The table that follows reports the net spin moment per atom and mean nearest-neighbour distance of 9 single layers, each calculated with PBE in GPAW.

| crystal | net moment per atom (μB) | mean nearest-neighbour distance (Å) |
|---|---|---|
| VWTeSe3 | 0.135 | 2.5553 |
| NiPS3 | 0.393 | 2.1412 |
| MnAlGaS4 | 0.638 | 2.3230 |
| VRhGeSnTe6 | 0.203 | 2.6701 |
| CoCl2 | 1.000 | 2.4417 |
| NiCl2 | 0.667 | 2.4025 |
| HfVTe2Se2 | 0.233 | 2.6387 |
| CrTe2 | 0.794 | 2.6987 |
| CrGeTe3 | 0.600 | 2.6120 |

Within this table, the net spin moment per atom and the mean nearest-neighbour distance show no clear relation to each other. The mean nearest-neighbour distance ranges from 2.1412 Å for NiPS3 up to 2.6987 Å for CrTe2.